Crystals that contain copper: maximum zone-centre phonon frequency without LO shift, density and minimum optical phonon frequency

The table lists 6 crystals that contain copper with their maximum zone-centre phonon frequency without LO shift, density and minimum optical phonon frequency. All values were calculated with MACE-MPA-0 in MACE 0.3.16.

```
crystal	structure	max. phonon at Γ, no LO shift (cm⁻¹)	density (g/cm³)	min. optical phonon at Γ (cm⁻¹)
LiCuH2	P6_3/mmc	1115.7	4.0	-500.1
NaCu2Br3	Cmcm	196.3	3.9	-33.3
GaIn3Cu4O8	P-3m1	649.6	6.1	23.1
AlCu2Ag	R3m	259.7	7.5	63.0
Cu3Pd3Sb2	I-4m2	178.7	10.0	64.8
Y3Zn2Cu	P4/mmm	134.8	5.7	69.5
```

Here minimum optical phonon frequency and maximum zone-centre phonon frequency without LO shift mostly move in opposite directions. A higher minimum optical phonon frequency usually comes with a lower maximum zone-centre phonon frequency without LO shift. Compare GaIn3Cu4O8 and NaCu2Br3. GaIn3Cu4O8 has the higher minimum optical phonon frequency, 23.1 cm⁻¹ against -33.3 cm⁻¹. But its maximum zone-centre phonon frequency without LO shift, 649.6 cm⁻¹, is higher than the 196.3 cm⁻¹ of NaCu2Br3. The minimum optical phonon frequency ranges from -500.1 cm⁻¹ for LiCuH2 to 69.5 cm⁻¹ for Y3Zn2Cu. A word on the signs. The table lists imaginary frequencies as negative numbers. Any such value shows that this form of the structure is not stable.